The table below lists the maximum gap near the Fermi level and maximum atomic spin moment of 6 point defects in crystals that contain zinc, which I calculated with r2SCANh in VASP. Before these calculations, I relaxed all structures with r2SCAN.

```
crystal    crystal structure                                      defect  max. gap near the Fermi level (eV)  max. spin moment of an atom (μB)
Zn4GeSnO8              F-43m         Sn-on-Zn antisite, cell of 28 atoms                                1.48                               0.0
ZnGeP2                 P-4m2                Zn vacancy, cell of 31 atoms                                0.59                               0.0
ZnO                 wurtzite                  Ag-doped, cell of 36 atoms                                1.31                               0.3
ZnAg2I4               Pmn2_1                  Bi-doped, cell of 28 atoms                                1.57                               0.4
Zn2Ni3O8              P6_3mc           Zn interstitial, cell of 27 atoms                                1.04                               0.9
ZnCdO2                  P3m1  Cd vacancy (site 1 of 3), cell of 35 atoms                                0.76                               0.4
```

Bi-doped ZnAg2I4 has the largest maximum gap near the Fermi level in the table, at 1.57 eV, while the smallest maximum gap near the Fermi level, 0.59 eV, belongs to the Zn vacancy in ZnGeP2. I could not identify a clear trend linking the maximum gaps near the Fermi level to the maximum atomic spin moments in this set.